## Crystals of space group P-3m1, mean nearest-neighbour distance and density

Computed with optB88-vdW (SIESTA): mean nearest-neighbour distance and density for 8 crystals of space group P-3m1. The mean atomic mass is not a computed result, it follows from the formula.

```
crystal   mean atomic mass (u)  mean nearest-neighbour distance (Å)  density (g/cm³)
CoH2O2                    18.6                                1.209             3.98
Ga2Ge2S5                  49.4                                2.562             4.10
W2MoO9                    50.6                                1.915             5.98
As4SeS                    68.5                                2.615             5.03
Sb2Se3                    96.1                                2.895             5.49
Sb4SeS                    99.7                                2.903             5.75
Y3Zn2Tl                  100.3                                3.075             6.92
Bi4SeS                   157.8                                3.025             8.40
```

Crystals with a larger mean nearest-neighbour distance mostly have a higher mean atomic mass too. Ga2Ge2S5 breaks the pattern relative to W2MoO9, with a larger mean nearest-neighbour distance (2.562 Å vs 1.915 Å) but a lower mean atomic mass (49.4 u vs 50.6 u).